## Calculated values of minimum direct gap and effective electron mass for crystals of three elements

The table reports minimum direct gap and effective electron mass for 10 crystals of three elements. These values were not measured but calculated, with r2SCAN+D3(BJ) in VASP. Prior to these calculations, the structures were relaxed with PBE+D3(BJ). The mean atomic mass listed in the table is obtained from the formula alone, not from the calculations.

```
crystal,structure,mean atomic mass (u),minimum direct gap (eV),electron mass (mₑ)
AlB5As6,Amm2,44.21,0.940,0.175
AlGa5N6,P-6m2,38.30,1.993,0.184
GaInS2,P-6m2,62.17,1.465,0.188
Ge2CO2,I-4m2,37.85,1.854,0.288
Cd2I3Cl,R-3m,106.83,2.313,0.444
Cd2PbI6,R3m,132.60,2.704,0.454
ZnPb3O4,P4mm,93.87,2.045,0.460
ZnSn3O4,P4mm,60.69,1.917,0.500
GeSnS4,P2/m,53.26,1.307,0.504
BiSbI6,R3,136.52,2.405,0.540
```

In most cases, the minimum direct gap is larger where the mean atomic mass is higher. An exception to this tendency is provided by GaInS2 and AlGa5N6: GaInS2 has the higher mean atomic mass of the two (62.17 u against 38.30 u), yet its minimum direct gap (1.465 eV) is smaller than that of AlGa5N6 (1.993 eV). A mean minimum direct gap of 2.474 eV is obtained for the 3 crystals that contain iodine, and one of 1.646 eV for the rest. The largest minimum direct gap in the table is found for Cd2PbI6 (2.704 eV), and the smallest minimum direct gap for AlB5As6 (0.940 eV).